# Effective electron mass and minimum direct gap for a set of crystals with the wurtzite structure

We calculated the effective electron mass and minimum direct gap of 6 crystals with the wurtzite structure. The method was WC, and the program was FLEUR MaX-R8.1. The results fill the table below. The atom positions and cell shapes come from an earlier relaxation with r2SCAN.

```json
[
  {"crystal": "InP", "electron mass (mₑ)": 0.04, "minimum direct gap (eV)": 0.5},
  {"crystal": "CdS", "electron mass (mₑ)": 0.11, "minimum direct gap (eV)": 1.0},
  {"crystal": "ZnS", "electron mass (mₑ)": 0.17, "minimum direct gap (eV)": 2.1},
  {"crystal": "GaP", "electron mass (mₑ)": 0.18, "minimum direct gap (eV)": 1.3},
  {"crystal": "AlP", "electron mass (mₑ)": 0.32, "minimum direct gap (eV)": 2.3},
  {"crystal": "BP", "electron mass (mₑ)": 0.34, "minimum direct gap (eV)": 2.7}
]
```

BP has the largest effective electron mass in the table, at 0.34 mₑ. InP has the smallest, at 0.04 mₑ. The minimum direct gap and the effective electron mass tend to rise together. Where the minimum direct gap is larger, the effective electron mass is usually larger too.

ZnS and GaP go against the trend. The minimum direct gap is 2.1 eV for ZnS and 1.3 eV for GaP. But the effective electron mass is 0.17 mₑ for ZnS and 0.18 mₑ for GaP, so it is smaller for ZnS. The series BP 0.34 mₑ, AlP 0.32 mₑ, GaP 0.18 mₑ, InP 0.04 mₑ swaps one element for the next one down its group. The effective electron mass decreases at each step.